We look at 15 crystals of space group C2/m in this table. The density and maximum atomic spin moment were calculated with PBEsol, using the unnamed plane-wave code. One caution: whether all of these crystals can actually be made is not something these calculations show. Some exist only on paper.

| crystal | density (g/cm³) | max. spin moment of an atom (μB) |
|---|---|---|
| Na4AlGaNi2F14 | 3.6 | 1.644 |
| TaV2CrC4 | 8.6 | 1.267 |
| Ca2TiMn2O8 | 4.0 | 2.344 |
| V3WO8 | 6.4 | 1.104 |
| Mn2PtIr | 16.2 | 1.555 |
| BiFeO3 | 9.1 | 2.777 |
| Cr2CoSe4 | 6.6 | 2.818 |
| Fe5Co2 | 8.6 | 2.561 |
| Co4Pd3 | 10.6 | 1.851 |
| Li4NbCu3O8 | 4.8 | 0.740 |
| CeYAg2Se4 | 6.7 | 0.933 |
| Cd13Fe | 9.0 | 2.128 |
| Nb3CrN4 | 8.0 | 1.928 |
| Ni7Pd | 9.8 | 0.712 |
| Ta2CrC3 | 12.2 | 1.649 |

Of all crystals here, Cr2CoSe4 has the largest maximum atomic spin moment: 2.818 μB. Ni7Pd has the smallest maximum atomic spin moment: 0.712 μB. The density and the maximum atomic spin moment do not follow each other in any clear way in this set. Compare Cr2CoSe4 with CeYAg2Se4. The density is almost equal (6.6 g/cm³ and 6.7 g/cm³). The maximum atomic spin moment is not: 2.818 μB for Cr2CoSe4, 0.933 μB for CeYAg2Se4.